# The band gap on the k-point mesh and net spin moment per atom of crystals that contain manganese

The values in the table come from PBE+U calculations in VASP and give the band gap on the k-point mesh and net spin moment per atom of 10 crystals that contain manganese. A gap below 0.1 eV counts as zero.

```
crystal	structure	gap on the k-point mesh (eV)	net moment per atom (μB)
MnTl3Ag2F9	Pmc2_1	0.6	0.200
Gd4Mn3Ga8Sn8	P4/mmm	0.0	0.975
TiMnZnO4	P4_122	1.2	0.000
K2Nb4Mn2O13	C2/m	1.7	0.000
KMnAg2O3	Pnma	0.0	0.571
MnPt2O4	spinel	0.0	0.527
Mn3NiGeO7	P6_3	0.0	1.250
Mn2CoO5	Amm2	0.0	0.750
Rb2KMnO3	C2/m	1.0	0.000
LiMn2HgF7	Imma	0.5	0.000
```

Averaged over the 3 crystals that contain potassium, the band gap on the k-point mesh is 0.9 eV, compared with 0.3 eV for the rest. The net spin moment per atom and the band gap on the k-point mesh largely run against each other: a larger net spin moment per atom usually comes with a smaller band gap on the k-point mesh. Compared with LiMn2HgF7, MnTl3Ag2F9 has a larger net spin moment per atom, 0.200 μB against 0.000 μB, but a band gap on the k-point mesh that is larger, 0.6 eV against 0.5 eV.